# Results for films with (101) faces: mean nearest-neighbour distance, work function and density of states near the Fermi level

For 8 films with (101) faces, the mean nearest-neighbour distance, work function and density of states near the Fermi level were calculated with optB88-vdW using SIESTA 5.4.2, and the results are collected in the table below.

| crystal | crystal structure | film | mean nearest-neighbour distance (Å) | work function (eV) | DOS within 0.2 eV of the Fermi level (states/eV per atom) |
|---|---|---|---|---|---|
| Co10B3P2(101) | – | 8 Å, P at the surface | 2.1016 | 4.875 | 1.031 |
| BaCu2SbAs(101) | – | 8 Å, Sb at the surface | 2.6585 | 4.761 | 0.478 |
| Co2B(101) | – | 8 Å, B at the surface | 2.0871 | 4.722 | 1.221 |
| BaCu2As2(101) | – | 8 Å, As at the surface | 2.6042 | 4.610 | 0.464 |
| BaCu2BiAs(101) | – | 8 Å, Bi at the surface | 2.6820 | 4.580 | 0.599 |
| Co10B3C2(101) | – | 8 Å, C at the surface | 2.0260 | 4.541 | 1.183 |
| BaCu2AsP(101) | – | 8 Å, P at the surface | 2.5381 | 4.504 | 0.406 |
| Zr2Ir(101) | I4/mcm | 6.4 Å | 2.6695 | 3.497 | 1.264 |

The work function and the mean nearest-neighbour distance do not appear to be related in any clear way for these crystals. The work function hardly distinguishes BaCu2BiAs(101) from Co10B3C2(101), with 4.580 eV against 4.541 eV. The mean nearest-neighbour distance, by contrast, is 2.6820 Å for BaCu2BiAs(101) and 2.0260 Å for Co10B3C2(101). Co10B3P2(101) has the largest work function in the table, at 4.875 eV, whereas the smallest work function belongs to Zr2Ir(101), at 3.497 eV.